Below are 11 crystals of space group I2_12_12_1 with their lattice parameter a, effective electron mass and formation energy. Every value comes from an HSE06 calculation in VASP.

```
crystal    a (Å)  electron mass (mₑ)  formation energy (eV/atom)
MgZnC2N4  5.4456                0.77                       -0.37
ZnSiSbP   5.6697                0.21                       -0.13
AlAgSeS   5.7913                0.20                       -0.83
AlAuSeS   5.6909                0.17                       -0.64
MgSnSbP   6.1058                0.12                       -0.25
MgSnAsP   5.9475                0.12                       -0.39
ZnSiSbAs  5.8201                0.11                       -0.13
MgGeSbAs  6.1060                0.09                       -0.22
ZnSnAsP   5.7544                0.07                       -0.26
MgSnBiP   6.0692                0.06                       -0.17
ZnSiBiSb  6.1148                0.02                        0.07
```

The largest lattice parameter a belongs to ZnSiBiSb (6.1148 Å), the smallest lattice parameter a to MgZnC2N4 (5.4456 Å). Crystals with a larger lattice parameter a mostly have a smaller effective electron mass. The tendency does not hold for MgSnSbP and ZnSnAsP. The lattice parameter a of MgSnSbP is larger (6.1058 Å against 5.7544 Å), but its effective electron mass is larger (0.12 mₑ against 0.07 mₑ). In the series MgSnAsP 5.9475 Å, MgSnSbP 6.1058 Å, MgSnBiP 6.0692 Å, only one element changes, moving down its group, yet the lattice parameter a goes up at some steps and down at others.